Results for crystals that contain tin: minimum direct gap and volume per atom

The values in this table were calculated, not taken from elsewhere: minimum direct gap and volume per atom for 12 crystals that contain tin, from rVV10 runs in the unnamed plane-wave code. I took the mean atomic mass directly from the formula, as it did not come out of the calculations.

| crystal | structure | mean atomic mass (u) | minimum direct gap (eV) | volume per atom (Å³) |
|---|---|---|---|---|
| Sn2Pb6Te3Se5 | Pm | 141 | 0.2 | 32.073 |
| Sn2AsPCl2 | Pm | 69 | 1.2 | 30.111 |
| Sn4Se3S | Pm | 93 | 0.9 | 28.113 |
| Sn4Se7S | Cm | 88 | 0.4 | 26.635 |
| SnPS3 | Pc | 49 | 2.0 | 23.686 |
| SnO | wurtzite | 67 | 1.5 | 20.663 |
| SnO | Pnma | 67 | 2.1 | 19.803 |
| SnPbO2 | Cmc2_1 | 89 | 1.6 | 18.822 |
| CdSn3O4 | P4mm | 67 | 1.3 | 18.607 |
| CaSnO2 | P4mm | 48 | 1.8 | 17.995 |
| GeSnO2 | Cm | 56 | 1.8 | 17.055 |
| GeSnO4 | P-3m1 | 43 | 1.5 | 12.597 |

Crystals with a higher mean atomic mass mostly had a larger volume per atom as well. One exception was SnPbO2: its mean atomic mass was higher than that of SnPS3 (89 u against 49 u), yet its volume per atom was smaller (18.822 Å³ against 23.686 Å³).

Sn2Pb6Te3Se5 had the largest volume per atom in the table (32.073 Å³), and GeSnO4 had the smallest volume per atom (12.597 Å³). The 7 crystals that contain oxygen had a mean volume per atom of 17.935 Å³, against 28.124 Å³ for the rest.